The density and density of states near the Fermi level below are computed values. We got them with PBE in CP2K 2026.2, for 10 crystals that contain chromium. One column doesn't come from the calculations: the mean atomic mass. You get that from the formula.

```
crystal    structure  density (g/cm³)  mean atomic mass (u)  DOS within 0.2 eV of the Fermi level (states/eV per atom)
Cr3Ga2Mo3        R32            8.719                    73                                                      0.668
TiTaCrC        P-3m1            9.306                    73                                                      1.042
CrWP4             Cm            7.131                    60                                                      0.201
CrW7            C2/m           17.887                   167                                                      0.510
Cr2C       CdI2 type            6.534                    39                                                      0.788
NbCrSiC       P4/mmm            5.911                    46                                                      0.497
LaCrGe3     P6_3/mmc            6.890                    82                                                      0.442
CrP        NiAs type            5.585                    41                                                      0.642
TaVCrC         P-3m1            9.952                    74                                                      0.825
Cr2AlC      P6_3/mmc            5.342                    36                                                      0.829
```

For the density, the two ends are CrW7 at 17.887 g/cm³ and Cr2AlC at 5.342 g/cm³. Now compare the density with the mean atomic mass. A higher density mostly comes with a higher mean atomic mass. But look at TiTaCrC and LaCrGe3. TiTaCrC has the higher density, 9.306 g/cm³ against 6.890 g/cm³. Yet its mean atomic mass is lower: 73 u against 82 u. Here is the reason LaCrGe3 loses to TiTaCrC in density. Its atoms spread out more, 19.7 Å³ versus 13.1 Å³ per atom. The atoms are heavier, yes. But the volume term wins.